# Table of product of resistivity and mean free path and basal-plane phonon-limited resistivity at 300 K for crystals that contain copper

Calculations with PBEsol in the unnamed plane-wave code yield the product of resistivity and mean free path and basal-plane phonon-limited resistivity at 300 K of 10 crystals that contain copper, which the table collects.

\begin{tabular}{lrrr}
\hline
crystal & structure & resistivity × mean free path (×10⁻¹⁶ Ω m²) & basal-plane phonon-limited resistivity at 300 K (μΩ cm) \\
\hline
CuW & P4/mmm & 5.984 & 10 \\
CuRh & P-3m1 & 6.633 & 10 \\
Al4Cu & I4/m & 6.837 & 5 \\
NiCu3 & P4/mmm & 7.024 & 3 \\
Cu3Ag & I4/mmm & 7.291 & 2 \\
Ta2CuW & P4/mmm & 8.652 & 30 \\
Cu2Pd & I4/mmm & 9.867 & 2 \\
InCuAuSb & P3m1 & 11.902 & 9 \\
AlCu & WC type & 12.942 & 8 \\
Al3NiCuIr & P4mm & 17.888 & 9 \\
\hline
\end{tabular}

Of the crystals in the table, Al3NiCuIr has the largest product of resistivity and mean free path, 17.888 ×10⁻¹⁶ Ω m², and CuW the smallest product of resistivity and mean free path, 5.984 ×10⁻¹⁶ Ω m². The basal-plane phonon-limited resistivity at 300 K does not follow the product of resistivity and mean free path in any recognisable way within this table.